For 13 crystals with the zinc-blende structure, the band gaps were calculated with WC, using FLEUR. The results are given in the table below. The geometries used here come from a relaxation carried out beforehand with PBE. The mean atomic mass is given by the formula of each crystal and does not come from the calculations.

```
crystal  band gap (eV)  mean atomic mass (u)
AlN                3.2                    20
AlP                1.5                    29
TiC                0.4                    30
BAs                1.1                    43
AlAs               1.4                    51
NbN                0.0                    53
RuSi               0.3                    65
SnC                0.5                    65
GaAs               0.0                    72
MgTe               2.2                    76
NdO                0.0                    80
InAs               0.0                    95
GaSb               0.0                    96
```

In most cases, the crystals with a larger band gap are those with a lower mean atomic mass. One exception concerns MgTe and TiC. The band gap is larger for MgTe (2.2 eV) than for TiC (0.4 eV), while the mean atomic mass of MgTe, at 76 u, is higher than that of TiC, at 30 u.

Band gaps calculated with WC are usually smaller than measured ones.